## Results for crystals that contain silicon: Poisson's ratio, formation energy and volume per atom

This memo collects calculated Poisson's ratio, formation energy and volume per atom for 17 crystals that contain silicon. The calculations were run with SevenNet-0 in SevenNet.

<table>
<tr><th>crystal</th><th>Poisson's ratio</th><th>formation energy (eV/atom)</th><th>volume per atom (Å³)</th></tr>
<tr><td>SnSiO4 (I-4)</td><td>0.170</td><td>-2.0965</td><td>19.0</td></tr>
<tr><td>Si9Ge (I-4)</td><td>0.280</td><td>-0.0042</td><td>20.7</td></tr>
<tr><td>SiSn3O8 (R-3)</td><td>0.290</td><td>-1.7331</td><td>10.5</td></tr>
<tr><td>LuScSi2O7 (C2/c)</td><td>0.314</td><td>-3.2571</td><td>12.3</td></tr>
<tr><td>ScInSi2O7 (C2/m)</td><td>0.320</td><td>-2.7451</td><td>12.1</td></tr>
<tr><td>HfCd2SiN4 (Pc)</td><td>0.333</td><td>-0.6499</td><td>14.1</td></tr>
<tr><td>Si2Ge2Sn (Cm)</td><td>0.340</td><td>0.0536</td><td>24.3</td></tr>
<tr><td>Co3IrSi4 (R3)</td><td>0.346</td><td>-0.6108</td><td>11.7</td></tr>
<tr><td>Co3IrSi3Ge (R3)</td><td>0.351</td><td>-0.5123</td><td>12.0</td></tr>
<tr><td>Zn4SiGeO8 (I-4)</td><td>0.355</td><td>-1.8225</td><td>12.2</td></tr>
<tr><td>Ti2SiGeO8 (I-4m2)</td><td>0.369</td><td>-2.5001</td><td>10.4</td></tr>
<tr><td>Rh2SiGe (Pmc2_1)</td><td>0.379</td><td>-0.6888</td><td>14.7</td></tr>
<tr><td>In6IrSi2O8 (Fm-3m)</td><td>0.384</td><td>-1.6235</td><td>15.7</td></tr>
<tr><td>SiO2 (P6_222)</td><td>0.384</td><td>-2.8344</td><td>14.0</td></tr>
<tr><td>Ta3Co3SiGe2 (P-6)</td><td>0.394</td><td>-0.4677</td><td>14.0</td></tr>
<tr><td>TaNiSi (half-Heusler)</td><td>0.412</td><td>-0.4213</td><td>14.9</td></tr>
<tr><td>CoMoSi (half-Heusler)</td><td>0.436</td><td>-0.1888</td><td>14.1</td></tr>
</table>

The highest Poisson's ratio in the table belongs to CoMoSi (0.436), and the lowest belongs to SnSiO4 (0.170). Knowing the formation energy of a crystal in this table says little about its Poisson's ratio.